Table of density of states near the Fermi level, maximum shift of a host atom, defect formation energy and outward shift of the neighbours for nitrogen vacancies

Below are the density of states near the Fermi level, maximum shift of a host atom, defect formation energy and outward shift of the neighbours of 6 nitrogen vacancies. They were calculated with PBE. The program was Quantum ESPRESSO.

| crystal | crystal structure | defect | DOS within 0.4 eV of the Fermi level (states/eV per atom) | max. shift of a host atom (Å) | defect formation energy (eV) | mean outward shift of neighbours (Å) |
|---|---|---|---|---|---|---|
| Ti2NbN3 | Immm | N vacancy (site 1 of 2), cell of 29 atoms | 0.444 | 0.086 | 2.1 | 0.07 |
| HfTi2N3 | Immm | N vacancy (site 1 of 2), cell of 29 atoms | 0.426 | 0.084 | 2.6 | 0.06 |
| TiMo3N4 | P-6m2 | N vacancy (next to 3 Mo and 3 Ti), cell of 31 atoms | 0.472 | 0.069 | 2.7 | 0.06 |
| TaNb4N5 | P-6m2 | N vacancy (site 2 of 3), cell of 39 atoms | 0.235 | 0.022 | 4.4 | 0.02 |
| TaW2N3 | P-6m2 | N vacancy (next to 3 Ta and 3 W), cell of 23 atoms | 0.392 | 0.068 | 1.4 | -0.02 |
| WMoN2 | P3m1 | N vacancy (site 4 of 4), cell of 31 atoms | 0.417 | 0.035 | 1.3 | -0.02 |

The table shows a tendency. The outward shift of the neighbours mostly grows with the maximum shift of a host atom. The N vacancy in TaW2N3 and the N vacancy in TaNb4N5 form an exception. The N vacancy in TaW2N3 has the larger maximum shift of a host atom of the two, with 0.068 Å against 0.022 Å. Its outward shift of the neighbours, however, is smaller, with -0.02 Å against 0.02 Å. The N vacancy in TiMo3N4 and the N vacancy in TaW2N3 have nearly the same maximum shift of a host atom, 0.069 Å and 0.068 Å. Their outward shift of the neighbours differs clearly, with 0.06 Å against -0.02 Å. The 3 crystals that contain titanium have a mean maximum shift of a host atom of 0.080 Å. The remaining crystals have a mean of 0.042 Å. The maximum shift of a host atom ranges from 0.022 Å for the N vacancy in TaNb4N5 to 0.086 Å for the N vacancy in Ti2NbN3.